## Results for the band gaps of crystals of three elements

Calculations with G0W0@PBEsol in VASP 6.6.1 gave the band gaps for 6 crystals of three elements, which are tabulated below. All calculations used structures previously relaxed with HSE06+D3. The mean atomic mass was not a result of the calculations but followed from the chemical formula.

```
crystal            mean atomic mass (u)  band gap (eV)
NbAlF8 (Amm2)                     27.19           9.66
ScNbF8 (Amm2)                     28.98           8.18
NbGaF8 (Cmmm)                     31.46           7.78
NbInF8 (Amm2)                     35.97           7.09
Mg2Al2Se5 (P-3m1)                 55.27           2.52
Mo2SeS3 (Pm)                      61.18           1.23
```

The calculations placed NbAlF8 at the top of the range in band gap, with 9.66 eV, and Mo2SeS3 at the bottom, with 1.23 eV. The sequence by band gap was the sequence by mean atomic mass reversed, for every crystal in the table.